This table gives 12 crystals of space group P4/mmm and their shear modulus, Debye temperature and mean nearest-neighbour distance. All values come from PBEsol calculations run in VASP.

| crystal | shear modulus (GPa) | elastic Debye temperature (K) | mean nearest-neighbour distance (Å) |
|---|---|---|---|
| Li6BrClO2 | 40.3 | 562 | 2.0960 |
| Sr2HfTaO6 | 89.5 | 473 | 2.1885 |
| Li2ClF | 29.8 | 516 | 2.2966 |
| Co2NiIr | 130.0 | 458 | 2.4834 |
| Li2BrCl | 21.1 | 335 | 2.6205 |
| TiZnIr2 | 91.5 | 345 | 2.6324 |
| CdCu | 27.9 | 232 | 2.7193 |
| Y2AsP | 58.6 | 392 | 2.8388 |
| Na2IF | 11.4 | 215 | 2.8988 |
| ZrAg | 36.5 | 257 | 2.9654 |
| CsNaI2 | 5.3 | 112 | 3.6075 |
| CsKI2 | 4.9 | 107 | 3.6960 |

Of the crystals in the table, Li6BrClO2 has the highest Debye temperature, at 562 K. CsKI2 has the lowest, at 107 K. The Debye temperature and the mean nearest-neighbour distance tend to move in opposite directions. A higher Debye temperature usually goes with a smaller mean nearest-neighbour distance. Compare Y2AsP and Li2BrCl. The Debye temperature is 392 K for Y2AsP and 335 K for Li2BrCl. The mean nearest-neighbour distance is 2.8388 Å for Y2AsP and 2.6205 Å for Li2BrCl. So Y2AsP has the higher Debye temperature but the larger mean nearest-neighbour distance. The 3 crystals that contain iodine have a mean Debye temperature of 145 K. The others have a mean of 397 K.